Table: maximum shift of a host atom and density of states near the Fermi level for point defects in crystals that contain tantalum

What follows are 7 point defects in crystals that contain tantalum with their maximum shift of a host atom and density of states near the Fermi level. Every value comes from our own PBE+D3(BJ) calculations in VASP.

| crystal | crystal structure | defect | max. shift of a host atom (Å) | DOS within 0.4 eV of the Fermi level (states/eV per atom) |
|---|---|---|---|---|
| HfTaSe4 | P-6m2 | Se vacancy (next to 3 Ta), cell of 23 atoms | 0.60 | 0.329 |
| TiTaSnS6 | P3m1 | S vacancy (site 3 of 6), cell of 35 atoms | 0.37 | 0.276 |
| TaSn3Se8 | P2/m | Sn interstitial, cell of 25 atoms | 0.34 | 0.310 |
| Ti2TaSnSe8 | P2/m | Li interstitial, cell of 25 atoms | 0.19 | 0.382 |
| TaMoSeS3 | P3m1 | S vacancy (site 2 of 3), cell of 23 atoms | 0.05 | 0.420 |
| TaWSe2S2 | P3m1 | S vacancy (next to 3 W), cell of 23 atoms | 0.04 | 0.409 |
| TaS2 | P6_3/mmc | H interstitial, cell of 25 atoms | 0.04 | 0.511 |

Averaged over the 4 crystals that contain sulfur, the maximum shift of a host atom is 0.12 Å, compared with 0.38 Å for the remaining ones. On the whole, the density of states near the Fermi level goes down as the maximum shift of a host atom goes up. Expect some exceptions. An exception to watch for is the Se vacancy in HfTaSe4. Its maximum shift of a host atom of 0.60 Å is above the 0.37 Å of the S vacancy in TiTaSnS6, and still its density of states near the Fermi level (0.329 states/eV per atom) is higher than that of the S vacancy in TiTaSnS6 (0.276 states/eV per atom).